**Calculated minimum optical phonon frequency, elastic constant C33 and shear modulus for crystals that contain phosphorus**

Calculated with PET-OMat-S in UPET: minimum optical phonon frequency, elastic constant C33 and shear modulus for 8 crystals that contain phosphorus. Mean atomic mass is not a calculated result. It follows from the formula.

| crystal | min. optical phonon at Γ (cm⁻¹) | C33 (GPa) | mean atomic mass (u) | shear modulus (GPa) |
|---|---|---|---|---|
| Mg6Zn2PN (P4/mmm) | -152.59 | 107 | 32 | 25 |
| ZnAlPS (R3m) | 88.32 | 150 | 39 | 41 |
| AlB2Sb2P (I-4m2) | 72.20 | 154 | 54 | 40 |
| AlGa2As2P (I-4m2) | 78.76 | 105 | 58 | 41 |
| Ca3Ag3SbP2 (P-6) | 58.86 | 100 | 70 | 33 |
| Ni3Ag2P (R-3m) | 83.92 | 300 | 70 | 55 |
| Na2Re2AsP (P4mm) | 76.76 | 66 | 87 | 26 |
| Ba2Pd4Bi3P (P4mm) | 33.82 | 58 | 136 | 20 |

Crystals with a higher elastic constant C33 mostly have a higher shear modulus, with some exceptions. One exception: the elastic constant C33 of Mg6Zn2PN is higher than that of Ca3Ag3SbP2, 107 GPa against 100 GPa, yet its shear modulus, 25 GPa, is lower than 33 GPa.

Phonon frequencies below zero denote imaginary modes and show that this form of the structure is unstable.